# Density, density of states near the Fermi level and volume per atom for a set of crystals that contain lanthanum

I calculated the density, density of states near the Fermi level and volume per atom of 9 crystals that contain lanthanum with PBEsol in Quantum ESPRESSO 7.5, and the results are in the table below. The mean atomic mass needs no calculation of this kind, since it follows from the formula of each crystal.

```
crystal	density (g/cm³)	mean atomic mass (u)	DOS within 0.2 eV of the Fermi level (states/eV per atom)	volume per atom (Å³)
LaAu2 (P6/mmm)	12.8	177.62	0.8	23.12
LaPt (Cmcm)	11.4	167.00	0.7	24.31
LaNi2As2 (P4/nmm)	8.1	81.23	0.4	16.64
LaZnNi (P-62m)	7.7	87.66	0.7	18.94
CaLaBi (I4/mmm)	6.7	129.32	0.9	31.88
LaFePS (P4/nmm)	6.0	64.45	0.6	17.69
LaNiSi2 (Cmcm)	6.0	63.44	0.4	17.51
LaS (rock salt)	5.8	85.48	0.5	24.47
KLaZrNbO6 (F-43m)	5.7	45.81	0.2	13.40
```

Crystals with a higher density of states near the Fermi level mostly have a higher mean atomic mass as well. This does not hold for CaLaBi and LaAu2. Although CaLaBi has a higher density of states near the Fermi level, 0.9 states/eV per atom against 0.8 states/eV per atom, its mean atomic mass of 129.32 u is lower than the 177.62 u of LaAu2.